Calculated longitudinal speed of sound and formation energy of crystals that contain aluminium

The table below lists the longitudinal speed of sound and formation energy of 10 crystals that contain aluminium. All values were calculated with PET-MAD-S 1.6+D3(BJ) in UPET.

```
crystal,structure,longitudinal speed of sound (km/s),formation energy (eV/atom)
YScAl4N6,Pm,8.0,-1.53
ScAl3B2N6,P1,10.8,-1.45
Y4AlGa3N8,Pm,5.7,-1.21
Al2Ga3InN6,P1,7.7,-0.93
Al3GaP2N2,Cmc2_1,8.2,-0.85
Al6SbAs4P,C222,5.7,-0.53
AlIn6As7,R3m,4.2,-0.39
Al3Ga3Sb3AsP2,P31m,5.0,-0.35
AlAgHg2Te4,I-42m,3.0,-0.29
AlGaInSb3,P3m1,3.9,-0.20
```

At -0.20 eV/atom, AlGaInSb3 tops the table in formation energy, while YScAl4N6 sits at the bottom with -1.53 eV/atom. As a rough rule in this set, the higher the formation energy, the lower the longitudinal speed of sound, with some pairs breaking the pattern. The trend does not hold for Al3GaP2N2 compared with Y4AlGa3N8. Although Al3GaP2N2 has the higher formation energy, -0.85 eV/atom against -1.21 eV/atom, its longitudinal speed of sound of 8.2 km/s is higher than the 5.7 km/s of Y4AlGa3N8. If you separate out the 5 crystals that contain nitrogen, their mean formation energy comes to -1.19 eV/atom. The remaining crystals have a mean of -0.35 eV/atom.